## Elastic constant C44, formation energy and minimum optical phonon frequency across crystals of space group F-43m

The table below lists the elastic constant C44, formation energy and minimum optical phonon frequency of 8 crystals of space group F-43m. All values were calculated with MACE-MPA-0 in MACE.

```
crystal    C44 (GPa)  formation energy (eV/atom)  min. optical phonon at Γ (cm⁻¹)
Mg4SiGeO8      112.8                       -2.69                            190.8
Cr4InCuS8       40.8                       -0.66                             96.4
TiNiWMo         80.6                       -0.07                            121.8
In2AsP          34.5                       -0.23                             50.8
YTaZnRe         47.6                        0.03                             99.4
AlAgRhRu        60.5                       -0.06                            133.1
MnAlCoSi       116.5                       -0.45                            214.7
InAgAuPd        48.9                       -0.23                             95.3
```

The minimum optical phonon frequency ranges from 50.8 cm⁻¹ for In2AsP to 214.7 cm⁻¹ for MnAlCoSi. The elastic constant C44 and the minimum optical phonon frequency tend to increase together. The tendency does not hold for TiNiWMo and AlAgRhRu: TiNiWMo has the higher elastic constant C44, 80.6 GPa against 60.5 GPa, but a lower minimum optical phonon frequency, 121.8 cm⁻¹ against 133.1 cm⁻¹. Averaged over the 3 crystals that contain indium, the minimum optical phonon frequency is 80.8 cm⁻¹. The remaining crystals average 152.0 cm⁻¹.

Such calculations do not establish that the crystals can be made. Some of them have been described only on paper.